# Crystals of space group I-4 that contain oxygen: calculated volume per atom, band gap and density

Below are 7 crystals of space group I-4 that contain oxygen with their volume per atom, band gap and density, as calculated using VASP 6.6.1 with PBE. Mean atomic masses were derived from the formulas, not obtained from the calculations.

| crystal | volume per atom (Å³) | band gap (eV) | mean atomic mass (u) | density (g/cm³) |
|---|---|---|---|---|
| BeSO4 | 12.3 | 6.93 | 18 | 2.4 |
| ZrSi2GeO8 | 9.8 | 2.23 | 29 | 4.9 |
| SnCO4 | 13.1 | 2.60 | 32 | 4.1 |
| CaMgWMoO8 | 12.4 | 3.13 | 39 | 5.3 |
| CsLiMoO4 | 21.3 | 4.40 | 43 | 3.3 |
| BaCaW2O8 | 15.5 | 4.12 | 56 | 6.0 |
| HfSnO4 | 29.7 | 3.66 | 60 | 3.4 |

Of all entries, HfSnO4 has the largest volume per atom at 29.7 Å³, while ZrSi2GeO8 has the smallest at 9.8 Å³. Where mean atomic mass is higher, volume per atom is usually larger too. Compare ZrSi2GeO8 with BeSO4. The mean atomic mass of ZrSi2GeO8 is higher (29 u against 18 u), yet its volume per atom (9.8 Å³) is smaller than that of BeSO4 (12.3 Å³).

Measured band gaps are usually larger than those from PBE.